# Overview of crystals with the spinel structure that contain oxygen with calculated lattice parameter a and density

We calculate the lattice parameter a and density of 8 crystals with the spinel structure that contain oxygen with rigid-ion Morse, using LAMMPS 22 Jul 2025, and collect the values in the table below. Unlike the other columns, the mean atomic mass requires no calculation beyond the formula.

```
crystal  a (Å)  mean atomic mass (u)  density (g/cm³)
Co2GeO4  8.347                  36.4             5.81
Fe2CoO4  8.326                  33.5             5.40
ZnCr2O4  8.362                  33.3             5.30
Ni2SiO4  8.093                  29.9             5.25
Cr2NiO4  8.377                  32.4             5.12
Cr2CoO4  8.385                  32.4             5.11
MnFe2O4  8.454                  32.9             5.07
MnCr2O4  8.509                  31.8             4.81
```

Ranking the crystals by lattice parameter a and by density gives broadly opposite orders, with a larger lattice parameter a usually meaning a lower density. Counter to this tendency, the density of Co2GeO4 (5.81 g/cm³) is higher than that of Ni2SiO4 (5.25 g/cm³), even though the lattice parameter a of Co2GeO4 is larger (8.347 Å vs 8.093 Å). Among the 4 crystals that contain chromium, the mean lattice parameter a is 8.408 Å, against 8.305 Å for all other entries.